## Computed volume per atom, density and density of states near the Fermi level of selected crystals that contain phosphorus

The following 12 crystals that contain phosphorus were calculated with r2SCAN, using VASP. For each crystal the table shows the volume per atom, density and density of states near the Fermi level.

| crystal | volume per atom (Å³) | density (g/cm³) | DOS within 0.2 eV of the Fermi level (states/eV per atom) |
|---|---|---|---|
| BaHg2AsP (P4mm) | 30.44 | 7.03 | 0.10 |
| AlPt5P (P4/mmm) | 14.97 | 16.37 | 0.13 |
| ZrCuSiP (P4/nmm) | 15.22 | 5.83 | 0.15 |
| P2O3 (P4_2/mcm) | 10.84 | 3.37 | 0.17 |
| Be3InSb2P (P-6m2) | 19.85 | 4.98 | 0.23 |
| ScP2S4Cl (P4/mmm) | 22.36 | 2.51 | 0.26 |
| Cu3PSe4 (P-43m) | 20.53 | 5.44 | 0.30 |
| AlP2 (P6/mmm) | 15.40 | 3.20 | 0.37 |
| V2PC (P6_3/mmc) | 11.04 | 5.45 | 0.41 |
| GaMo4P2C (P-3m1) | 14.05 | 7.79 | 0.58 |
| Ta2NbP3 (P-3m1) | 16.13 | 9.40 | 0.60 |
| WP (zinc blende) | 19.60 | 9.10 | 1.28 |

Looking at the volume per atom column, the largest value is 30.44 Å³ for BaHg2AsP and the smallest is 10.84 Å³ for P2O3. The density and the volume per atom do not appear to be related in any clear way for these crystals. Density here is computed as the mean atomic mass in u divided by the volume per atom in Å³, and then multiplied by 1.6605 to express it in g/cm³. Cu3PSe4 and V2PC have nearly the same density (5.44 g/cm³ and 5.45 g/cm³) but clearly different volumes per atom: 20.53 Å³ and 11.04 Å³.